Each of the 16 sheets that contain sulfur below appears with its minimum direct gap and effective electron mass. The values come from calculations with GLLB-SC in GPAW. The crystal structures rest on a relaxation with r2SCAN+D3(BJ), carried out before the present calculations.

| crystal | form | minimum direct gap (eV) | electron mass (mₑ) |
|---|---|---|---|
| ZnPS3 | 2 layers | 4.0 | 0.274 |
| HfS2 | 3 layers | 3.1 | 0.491 |
| Ga2SeS | 2 layers | 3.1 | 0.472 |
| ZrS2 | single layer | 3.0 | 0.544 |
| ZrSn2S6 | single layer | 2.6 | 0.742 |
| W3SeS5 | single layer | 2.4 | 0.307 |
| PtSnSe2S2 | single layer | 2.3 | 0.472 |
| Sb4Se3S3 | single layer | 2.2 | 0.241 |
| ZrHfTiS6 | single layer | 2.1 | 0.595 |
| W2TeSe2S | single layer | 2.0 | 0.418 |
| W2MoSeS5 | 2 layers | 1.9 | 0.372 |
| W2TeS3 | 2 layers | 1.9 | 0.433 |
| WMoTe2S2 | 2 layers | 1.8 | 0.477 |
| HfPtSe2S2 | single layer | 1.5 | 0.403 |
| Hf2TiS6 | 2 layers | 1.4 | 0.619 |
| SnSeS | 5 layers | 1.2 | 0.369 |

The minimum direct gap varies from crystal to crystal without any evident link to the effective electron mass. Ga2SeS and WMoTe2S2 have nearly the same effective electron mass, 0.472 mₑ and 0.477 mₑ, but their minimum direct gap differs clearly: 3.1 eV against 1.8 eV. At the top of the range in minimum direct gap stands ZnPS3 with 4.0 eV. At the bottom stands SnSeS with 1.2 eV.